## Crystals of space group P4/mmm: transverse speed of sound and volume per atom

The values of transverse speed of sound and volume per atom in the table come from MACE-MPA-0 calculations in MACE on 13 crystals of space group P4/mmm.

| crystal | transverse speed of sound (km/s) | volume per atom (Å³) |
|---|---|---|
| ZrVCN | 4.78 | 10.839 |
| Sr2ScNbO6 | 4.14 | 13.820 |
| Ba2TiRuO6 | 3.50 | 13.300 |
| Ti2AlCu | 3.17 | 15.127 |
| SrCaTa2O6 | 2.88 | 13.194 |
| CoPt | 2.68 | 13.527 |
| Al2TeS | 2.55 | 21.809 |
| Ti2NiRh | 2.07 | 14.307 |
| CdSnSeS | 1.86 | 24.379 |
| La2GaCu | 1.75 | 25.510 |
| GaInSb2 | 1.66 | 26.476 |
| Li2SnPb | 1.48 | 21.845 |
| NaPb | 1.34 | 29.196 |

Of all entries, NaPb has the largest volume per atom, at 29.196 Å³, and ZrVCN has the smallest, at 10.839 Å³. A larger volume per atom tends to go with a lower transverse speed of sound in this set. Sr2ScNbO6 and SrCaTa2O6 run against this tendency: Sr2ScNbO6 has the larger volume per atom of the two (13.820 Å³ against 13.194 Å³), yet its transverse speed of sound, 4.14 km/s, is higher than that of SrCaTa2O6, 2.88 km/s. The tendency also fails for Ti2AlCu and CoPt. Here Ti2AlCu reaches 15.127 Å³ in volume per atom against 13.527 Å³ for CoPt, so its volume per atom is larger, yet its transverse speed of sound is higher, with 3.17 km/s against 2.68 km/s.